Change in volume per atom and distance to the site's neighbours across chlorine-doped crystals

Calculated change in volume per atom and distance to the site's neighbours for 7 chlorine-doped crystals. Method: PBE. Code: CP2K 2026.2.

```
crystal    crystal structure                                                             defect  change in volume (%)  mean distance to neighbours (Å)
SiGeO4                    C2                                         Cl-doped, cell of 36 atoms                 4.795                            2.254
Sr3PbO                 Pm-3m                                         Cl-doped, cell of 35 atoms                 4.178                            2.904
HfTiN2                P4/mmm  Cl-doped, +2% biaxial strain in the (001) plane, cell of 32 atoms                 1.168                            2.439
SnPb2Se3               P-3m1                                         Cl-doped, cell of 24 atoms                 0.477                            3.185
SnPbSeS                 Pmm2                                         Cl-doped, cell of 32 atoms                 0.424                            3.142
Hf2S                P6_3/mmc                                         Cl-doped, cell of 24 atoms                 0.237                            2.721
Sn2Sb2Te5                 Cm                                         Cl-doped, cell of 36 atoms                -0.156                            3.231
```

Cl-doped Sn2Sb2Te5 has the largest distance to the site's neighbours in the table, 3.231 Å. Cl-doped SiGeO4 has the smallest, 2.254 Å. Where the change in volume per atom is larger, the distance to the site's neighbours is mostly smaller. One case that does not fit: Cl-doped SnPb2Se3 against Cl-doped Hf2S. The change in volume per atom of Cl-doped SnPb2Se3 is larger (0.477 % against 0.237 %). Its distance to the site's neighbours is larger (3.185 Å against 2.721 Å). Mean distance to the site's neighbours for the 3 crystals that contain tin: 3.186 Å. For the rest: 2.579 Å.